**Crystals that contain hafnium: minimum optical phonon frequency, elastic constant C13 and Young's modulus**

Calculations with PET-OMat-S in UPET 0.3.1 give the minimum optical phonon frequency, elastic constant C13 and Young's modulus of the 20 crystals that contain hafnium listed in the table below.

```
crystal     structure  min. optical phonon at Γ (cm⁻¹)  C13 (GPa)  Young's modulus (GPa)
HfTi5Sn4         P4/m                            74.43      71.38                 139.93
Hf3Ga2W3          R32                            18.45     132.45                  72.92
HfBrCl         P4/nmm                            96.05      31.23                 142.05
Hf5C2N3        I4/mmm                            87.14     108.34                 393.59
Hf2NCl          P-6m2                            75.27      47.53                 191.97
HfNbCN         I4_1md                           127.82     118.38                 386.34
HfAlSiC           R3m                           134.59      85.88                 132.94
ZrHfVN3          P3m1                           115.14     165.31                 332.15
HfCrN2          P-6m2                           185.86     192.73                 390.98
YHf3Mn3Ge6       P6mm                            26.40      96.15                 140.91
HfZn2Ge        P4/mmm                            84.99      60.85                 114.62
HfGe5Pb4          I-4                            28.63      34.52                  30.85
Hf5Ti3C4         P3m1                            29.48      65.50                 181.18
HfCrSiC           R3m                           150.93     123.24                 137.61
HfTi2C3         P-3m1                           155.15     138.99                 397.88
HfWTe8           P422                            63.85      11.20                  37.62
Hf4As4C        I4/mmm                            21.05      56.34                  40.72
Zr3HfNb2N6       P3m1                            78.21     195.38                 314.55
HfTi6C7          R-3m                            84.47     135.85                 393.60
HfCr2N3        I4/mmm                            58.75      95.86                 254.06
```

Crystals with a higher Young's modulus tend to have a higher elastic constant C13 as well, though the rule is not without exceptions. The tendency does not hold for Hf2NCl and Hf3Ga2W3. Here the crystal with the higher Young's modulus, Hf2NCl (191.97 GPa against 72.92 GPa), has the lower elastic constant C13: 47.53 GPa against 132.45 GPa. The 7 crystals that contain nitrogen have a mean Young's modulus of 323.38 GPa, the others one of 150.99 GPa. Calculations of this kind do not show whether all of these crystals can be made, and some of them exist only on paper.